The following table reports calculated values of the Poisson's ratio, volume per atom and Young's modulus for 7 crystals of space group Amm2, obtained at the PBEsol level in the unnamed code.

\begin{tabular}{lrrr}
\hline
crystal & Poisson's ratio & volume per atom (Å³) & Young's modulus (GPa) \\
\hline
Mo2SiGe3 & 0.17 & 14.437 & 369 \\
W2Si3Ge & 0.17 & 13.741 & 440 \\
HfTi3N2 & 0.27 & 12.803 & 300 \\
Al3Fe2Ni3 & 0.35 & 11.487 & 160 \\
Ta2WMoC4 & 0.26 & 10.751 & 503 \\
TaWMo2N4 & 0.28 & 10.128 & 490 \\
Ni2BC & 0.41 & 7.864 & 139 \\
\hline
\end{tabular}

Taken together, the entries show the volume per atom falling as the Poisson's ratio grows in most cases, so that a higher Poisson's ratio mostly goes with a smaller volume per atom. One pair that goes against it is HfTi3N2 and Ta2WMoC4. Although HfTi3N2 has the higher Poisson's ratio, 0.27 compared with 0.26, its volume per atom of 12.803 Å³ is larger than the 10.751 Å³ of Ta2WMoC4. Ni2BC has the smallest volume per atom in the table, 7.864 Å³, whereas that of Mo2SiGe3, 14.437 Å³, is the largest.